### Minimum direct gap, ionisation energy and electron affinity across films that contain oxygen

This entry covers 6 films that contain oxygen. Their minimum direct gap, ionisation energy and electron affinity come from HSE06+D3(BJ) calculations run in VASP 6.6.1. The crystal structures were relaxed with r2SCAN before these calculations.

| crystal | crystal structure | film | minimum direct gap (eV) | ionisation energy (eV) | electron affinity (eV) |
|---|---|---|---|---|---|
| MgZnO2(10-10) | R-3m | 5.2 Å | 1.832 | 4.8 | 2.940 |
| InGaZnO4(11-20) | R3m | 8.3 Å | 3.140 | 7.1 | 4.158 |
| ZnCdO2(11-20) | P3m1 | 10.1 Å | 2.019 | 6.6 | 4.580 |
| ZnPbO2(010) | P2_1/m | 5.5 Å | 3.799 | 5.8 | 2.173 |
| CdO(110) | zinc blende | 9.0 Å | 1.603 | 6.5 | 4.891 |
| MgO(110) | zinc blende | 16.3 Å | 4.708 | 6.7 | 2.166 |

The minimum direct gap ranges from 1.603 eV for CdO(110) up to 4.708 eV for MgO(110). Crystals with a larger electron affinity mostly have a smaller minimum direct gap. It does not hold for InGaZnO4(11-20) and MgZnO2(10-10). Here the crystal with the larger electron affinity, InGaZnO4(11-20) (4.158 eV against 2.940 eV), is also the one whose minimum direct gap is larger (3.140 eV against 1.832 eV).